Numerical results for crystals that contain lead: formation energy and band gap

Listed below are 8 crystals that contain lead with their formation energy and band gap, calculated in Quantum ESPRESSO at the PBE level. The calculations do not determine the mean atomic mass, which the formula gives. Some of these crystals exist only on paper. Calculations like these do not show which of them can be made.

```
crystal      structure  mean atomic mass (u)  formation energy (eV/atom)  band gap (eV)
Ca2Sn2Pb3Sb      P-4m2                   133                      -0.359            0.0
CdPbS2            P3m1                    96                      -0.486            1.3
SnPbSeS            R3m                   109                      -0.487            0.2
Ba3PbO           Pm-3m                   127                      -1.377            0.0
TaPb2BiO6       P4/mmm                    90                      -1.485            0.0
TaTlPb2O6        Fm-3m                    90                      -1.509            2.1
ZrNb2Pb3O9          Pm                    70                      -2.138            0.0
CsInPb2F6           R3                    78                      -2.318            3.6
```

The formation energy is highest for Ca2Sn2Pb3Sb, at -0.359 eV/atom, and lowest for CsInPb2F6, at -2.318 eV/atom. In most cases, a higher mean atomic mass goes with a higher formation energy.

Ba3PbO and CdPbS2 depart from this tendency. The mean atomic mass of Ba3PbO is higher (127 u against 96 u), but its formation energy is lower (-1.377 eV/atom against -0.486 eV/atom). The 4 crystals that contain oxygen have a mean formation energy of -1.627 eV/atom, the others a mean of -0.912 eV/atom.